The calculations used LDA in GPAW and cover 12 crystals of space group P4/mmm. For each, the table gives the density and mean nearest-neighbour distance.

```
crystal,density (g/cm³),mean nearest-neighbour distance (Å)
AuPd,16.283,2.7961
ScAlIr2,13.188,2.6534
AgPd,11.849,2.7522
TiGaN2,6.413,2.0872
Sr2CaBiN,5.766,2.6907
Sr2NbAlO6,5.612,2.0573
BaSrTe2,5.259,3.3590
ScTiN2,5.087,2.1395
Ti2VMoSi8,4.906,2.5637
SrCaTi2O6,4.699,2.0691
Na4SeS,2.436,2.8039
KNaH2,1.571,2.5656
```

The data give no clear sign that the mean nearest-neighbour distance depends on the density. Of all crystals listed, BaSrTe2 has the largest mean nearest-neighbour distance (3.3590 Å), while Sr2NbAlO6 has the smallest mean nearest-neighbour distance (2.0573 Å). These calculations do not establish that every crystal considered here can be made. Some are known only on paper.